Crystals that contain oxygen: volume per atom, longitudinal speed of sound and transverse speed of sound

We consider here 14 crystals that contain oxygen, whose volume per atom, longitudinal speed of sound and transverse speed of sound were computed with optPBE-vdW in VASP and are listed in the table that follows.

```
crystal            structure  volume per atom (Å³)  longitudinal speed of sound (km/s)  transverse speed of sound (km/s)
BaO                rock salt                  21.7                                 4.5                               2.5
TaNbBi2O8                 P2                  13.7                                 4.6                               2.5
CdO                rock salt                  13.7                                 4.9                               2.4
InCuO2                  R-3m                  14.4                                 5.2                               2.4
ScIn2Cu3O6              C2/m                  14.0                                 5.6                               2.6
SrO                rock salt                  17.6                                 5.8                               3.4
Sc2InCu3O6              C2/m                  13.6                                 6.0                               2.8
CuScO2                  R-3m                  13.2                                 6.6                               3.2
Mg2GeSnO6                 R3                  10.9                                 7.2                               4.1
KLiTa2O6               Fm-3m                  12.8                                 7.3                               4.2
BaSiO3      cubic perovskite                  11.2                                 7.4                               4.4
CaO                rock salt                  14.2                                 8.0                               4.8
MgO                rock salt                   9.6                                 9.6                               6.0
CO                 rock salt                   8.1                                10.5                               6.3
```

- There is a general tendency for the longitudinal speed of sound to be lower in those crystals whose volume per atom is larger.
- Compare SrO with TaNbBi2O8. With 17.6 Å³ against 13.7 Å³, SrO has a larger volume per atom, yet its longitudinal speed of sound of 5.8 km/s is higher than the 4.6 km/s of TaNbBi2O8.
- Down the group, the volume per atom increases steadily: MgO 9.6 Å³, CaO 14.2 Å³, SrO 17.6 Å³, BaO 21.7 Å³.
- Of the crystals in the table, BaO has the largest volume per atom, at 21.7 Å³, and CO the smallest, at 8.1 Å³.